We consider 10 crystals of space group P6_3/mmc. Their formation energy, mean nearest-neighbour distance and elastic constant C11 were computed in VASP at the rev-vdW-DF2 level and are listed below.

```
crystal  formation energy (eV/atom)  mean nearest-neighbour distance (Å)  C11 (GPa)
BN                            -1.37                               1.4491     882.31
BP                            -0.02                               1.8534     405.01
MoS2                          -1.04                               2.4092     223.66
WS2                           -0.97                               2.4164     243.91
MoSe2                         -0.68                               2.5396     176.51
WSe2                          -0.55                               2.5460     191.56
CdSe                          -0.46                               2.6682      74.66
MoTe2                         -0.26                               2.7313     125.33
WTe2                          -0.05                               2.7367     133.91
TiTe2                         -0.60                               2.7911      77.46
```

On the whole, the mean nearest-neighbour distance is smaller where the elastic constant C11 is higher. This is a tendency, not a law. WTe2 is an exception. Its elastic constant C11 is higher than that of CdSe (133.91 GPa against 74.66 GPa). Yet its mean nearest-neighbour distance, 2.7367 Å, is larger than that of CdSe, 2.6682 Å. In the series WS2 243.91 GPa, WSe2 191.56 GPa, WTe2 133.91 GPa, one element is replaced by the next one down its group. With each step, the elastic constant C11 decreases. Among these crystals, the elastic constant C11 of BN is highest, namely 882.31 GPa. That of CdSe is lowest, namely 74.66 GPa.